### Calculated mean nearest-neighbour distance and surface energy of films that contain arsenic

For 12 films that contain arsenic, the mean nearest-neighbour distance and surface energy given here were calculated with SevenNet-l3i5+D3(BJ), using SevenNet 0.13.0.

| crystal | crystal structure | film | mean nearest-neighbour distance (Å) | surface energy (J/m²) |
|---|---|---|---|---|
| BaCd2As2(10-11) | P-3m1 | 6.9 Å | 2.776 | 0.783 |
| In3SbAs2(11-20) | P3m1 | 6.6 Å | 2.690 | 0.555 |
| AlIn2SbAs2(100) | Imm2 | 8.5 Å | 2.598 | 0.627 |
| In3As2P(100) | C2 | 12.6 Å | 2.591 | 0.715 |
| In2AsP(11-20) | R3m | 8.6 Å | 2.573 | 0.705 |
| CdAs(001) | Pbca | 12.2 Å | 2.557 | 0.600 |
| GaAs(110) | zinc blende | 10.1 Å | 2.444 | 0.808 |
| GaInAsP(11-20) | R3m | 6.2 Å | 2.424 | 0.822 |
| AlIn2AsP2(010) | Cm | 4.1 Å | 2.410 | 0.737 |
| MgSiAs2(110) | I-42d | 10.5 Å | 2.396 | 0.858 |
| AlGa3As2P2(010) | Cm | 7.9 Å | 2.361 | 0.961 |
| CdAs2O6(11-20) | P-31m | 9.8 Å | 1.856 | 1.243 |

Taken as a whole, the data suggest that a higher surface energy is usually accompanied by a smaller mean nearest-neighbour distance. The tendency does not hold for BaCd2As2(10-11) and CdAs(001). With a surface energy of 0.783 J/m², BaCd2As2(10-11) exceeds CdAs(001) (0.600 J/m²) in this respect, but its mean nearest-neighbour distance of 2.776 Å is larger than that of CdAs(001), which is 2.557 Å. A mean surface energy of 0.694 J/m² is found for the 6 entries that contain indium, compared with 0.876 J/m² for the rest of the table. Of all entries, the surface energy is highest for CdAs2O6(11-20) and lowest for In3SbAs2(11-20), the values being 1.243 J/m² and 0.555 J/m² respectively.